# Point defects in crystals that contain scandium: gap between filled and empty levels and defect formation energy

Listed here are 13 point defects in crystals that contain scandium with their gap between filled and empty levels and defect formation energy. All values were calculated with r2SCAN in VASP 6.6.1.

| crystal | crystal structure | defect | gap between filled and empty levels (eV) | defect formation energy (eV) |
|---|---|---|---|---|
| ScInN2 | P2/m | Sc-on-In antisite (site 1 of 2), cell of 24 atoms | 1.92 | -4.6 |
| Sc3Ga2InN6 | Cm | Sc-on-Ga antisite (site 1 of 2), cell of 24 atoms | 1.58 | -4.0 |
| ScAlGaInO6 | R3 | Al-on-In antisite, cell of 40 atoms | 4.05 | -3.3 |
| Sc3AlGaN5 | I4mm | Sc-on-Al antisite, cell of 50 atoms | 0.73 | -2.3 |
| Sc2GaInN4 | P3m1 | Ga-on-In antisite, cell of 32 atoms | 1.84 | -1.0 |
| ScAlN2 | C2/m | Al-on-Sc antisite (site 1 of 2), cell of 24 atoms | 1.50 | 1.3 |
| Sc3GaN4 | P4/mmm | N vacancy (next to 4 Ga and 2 Sc), cell of 31 atoms | 0.00 | 2.3 |
| ScGeBiTe4 | – | Bi-on-Sc antisite, sheet, cell of 28 atoms | 1.21 | 2.6 |
| Sc8Al2GaInN12 | P-1 | N vacancy (site 1 of 6), cell of 23 atoms | 0.00 | 3.1 |
| Sc2Al3InN6 | Cm | N vacancy (next to 2 Al, 2 In and 2 Sc), cell of 35 atoms | 0.00 | 3.4 |
| YSc4N5 | C2/m | N vacancy (next to 4 Sc and 2 Y), cell of 49 atoms | 0.00 | 3.8 |
| ScAlIn3N5 | R3m | N vacancy (site 1 of 5), cell of 29 atoms | 0.00 | 4.8 |
| ScAl2InN4 | P3m1 | N vacancy (next to 3 Al and 1 Sc), cell of 31 atoms | 0.00 | 5.0 |

There is a tendency for the defect formation energy to be lower where the gap between filled and empty levels is larger. One case against the tendency: the Al-on-Sc antisite in ScAlN2, with a larger gap between filled and empty levels than the Sc-on-Al antisite in Sc3AlGaN5 (1.50 eV against 0.73 eV), has a defect formation energy of 1.3 eV, which is higher than the -2.3 eV of the Sc-on-Al antisite in Sc3AlGaN5. Each defect is neutral, and its energy is given for atoms exchanged with the pure elements.